A table of change in volume per atom, distance to the site's neighbours and substitution energy for germanium-doped crystals

Take 9 germanium-doped crystals. Their change in volume per atom, distance to the site's neighbours and substitution energy were worked out with PET-MAD-S 1.6 in UPET, and that is what the table shows.

```
crystal      crystal structure                                                               defect  change in volume (%)  mean distance to neighbours (Å)  substitution energy (eV)
Al2GaIn3Sb6              P-4m2                                           Ge-doped, cell of 24 atoms                −1.333                             2.70                       0.9
Li5Al4                    C2/m                                           Ge-doped, cell of 72 atoms                −0.241                             2.94                      −0.4
AlRu                    P4/mmm  Ge-doped, −2.4% biaxial strain in the (001) plane, cell of 32 atoms                −0.120                             2.53                       0.6
Ga5SbAs4                   R3m                                           Ge-doped, cell of 30 atoms                −0.061                             2.42                       1.0
Al2Ru                   I4/mmm                                           Ge-doped, cell of 48 atoms                 0.097                             2.81                       1.1
In4AsP3                  P-43m                                           Ge-doped, cell of 32 atoms                 0.789                             2.57                       1.4
GaInSbAs                   R3m                                           Ge-doped, cell of 28 atoms                 0.898                             2.62                       1.1
GaP                zinc blende                                           Ge-doped, cell of 32 atoms                 0.990                             2.38                       1.7
AlP                   wurtzite                                           Ge-doped, cell of 36 atoms                 1.109                             2.39                       2.7
```

If you run down the column, Ge-doped AlP has the largest change in volume per atom at 1.109 %, and Ge-doped Al2GaIn3Sb6 has the smallest at −1.333 %. Looking across the table, a higher substitution energy tends to come with a larger change in volume per atom. An exception is Ge-doped Al2GaIn3Sb6: its substitution energy is higher than that of Ge-doped Li5Al4 (0.9 eV against −0.4 eV), yet its change in volume per atom is smaller (−1.333 % against −0.241 %). The defects here are neutral, and their energies are for atoms exchanged with the pure elements.